For 8 point defects in crystals that contain oxygen, we calculated the defect formation energy and maximum gap near the Fermi level using PBE as implemented in VASP, and the results are collected here.

```
crystal    crystal structure                                             defect  defect formation energy (eV)  max. gap near the Fermi level (eV)
CuRhO2                  R-3m                Cu-on-Rh antisite, cell of 28 atoms                           0.3                                0.69
LiNbMnO4              P4_322                Li-on-Mn antisite, cell of 28 atoms                          -1.5                                0.69
Zn2GeSnO6                 R3                   O interstitial, cell of 41 atoms                           2.4                                0.91
Mg6ZnCdO8             P4/mmm  Zn-on-Mg antisite (site 2 of 3), cell of 32 atoms                           2.8                                1.15
RbLuSO                   R3m                  Rb interstitial, cell of 29 atoms                           4.7                                2.05
Ba2TaAlO6             P4/mmm                       Ta vacancy, cell of 39 atoms                          14.3                                2.75
YNbO4                   P2/c                   H interstitial, cell of 25 atoms                           1.7                                3.22
Si3GeO8                 P2/m                   O interstitial, cell of 49 atoms                           4.7                                3.30
```

The defect formation energy and the maximum gap near the Fermi level broadly rise together: where the defect formation energy is higher, the maximum gap near the Fermi level is mostly larger. The trend does not hold for the Zn-on-Mg antisite in Mg6ZnCdO8 and the H interstitial in YNbO4. Although the Zn-on-Mg antisite in Mg6ZnCdO8 has the higher defect formation energy (2.8 eV versus 1.7 eV), its maximum gap near the Fermi level of 1.15 eV is smaller than the 3.22 eV of the H interstitial in YNbO4. We consider neutral defects only, and their energies assume atoms are exchanged with the pure elements.